The calculations cover 17 crystals of 5 elements. They were run with PET-MAD-S 1.6 in UPET 0.3.1. The table collects the resulting transverse speed of sound, Poisson's ratio and mean nearest-neighbour distance. Note the difference in origin: the mean atomic mass is set by the formula, while the other values are calculated.

| crystal | structure | transverse speed of sound (km/s) | Poisson's ratio | mean nearest-neighbour distance (Å) | mean atomic mass (u) |
|---|---|---|---|---|---|
| Ta2WMoCN | P2/m | 2.6 | 0.345 | 2.132 | 111 |
| ZrHfTiRuN4 | Pm | 3.8 | 0.278 | 2.152 | 59 |
| Zn3Be2Te3SeS | Pm | 2.4 | 0.279 | 2.373 | 71 |
| Cd2Cu4Si2TeSe7 | Cm | 1.9 | 0.348 | 2.390 | 76 |
| Mg2GaAgSe2S2 | Pmn2_1 | 2.2 | 0.348 | 2.391 | 56 |
| Al2Ga2SbAsP2 | Pm | 3.1 | 0.258 | 2.418 | 57 |
| Mg3Zn6Cd3Se8S4 | Cm | 2.2 | 0.331 | 2.431 | 65 |
| MgZnHg6Se2S6 | Cm | 1.5 | 0.374 | 2.487 | 103 |
| Al5Ga2InSb2As6 | Pm | 2.8 | 0.261 | 2.493 | 68 |
| Ti2Ta2NbVSi12 | C2 | 4.7 | 0.161 | 2.531 | 52 |
| AlGa2In3Sb4P2 | C2 | 2.3 | 0.276 | 2.581 | 88 |
| ZnCd2HgTe2Se2 | Pc | 1.6 | 0.335 | 2.612 | 113 |
| TaNbW2Si6Ge2 | Pm | 4.0 | 0.163 | 2.630 | 80 |
| AlGa4In2AuSb8 | Cm | 1.9 | 0.313 | 2.675 | 107 |
| CuAg3Hg2Sn2Te8 | C2 | 1.4 | 0.370 | 2.725 | 128 |
| Na3LiAgBr2Cl3 | Imm2 | 2.1 | 0.292 | 2.771 | 45 |
| Cs2AgBiI5Br | I4mm | 1.3 | 0.319 | 3.183 | 130 |

Of all crystals in the table, MgZnHg6Se2S6 has the highest Poisson's ratio, at 0.374. The lowest Poisson's ratio belongs to Ti2Ta2NbVSi12, at 0.161. Look at the Poisson's ratio and the transverse speed of sound side by side. Where the Poisson's ratio is higher, the transverse speed of sound is mostly lower.

Ta2WMoCN and Na3LiAgBr2Cl3 do not fit the tendency. Ta2WMoCN has a higher Poisson's ratio (0.345, against 0.292 for Na3LiAgBr2Cl3). Its transverse speed of sound is higher all the same (2.6 km/s, against 2.1 km/s). Consider the 3 crystals that contain tantalum. Their Poisson's ratio averages 0.223. For all other crystals, the average is 0.313. Compare ZrHfTiRuN4 with Zn3Be2Te3SeS. The Poisson's ratio is almost equal, 0.278 against 0.279. The transverse speed of sound, however, is 3.8 km/s against 2.4 km/s.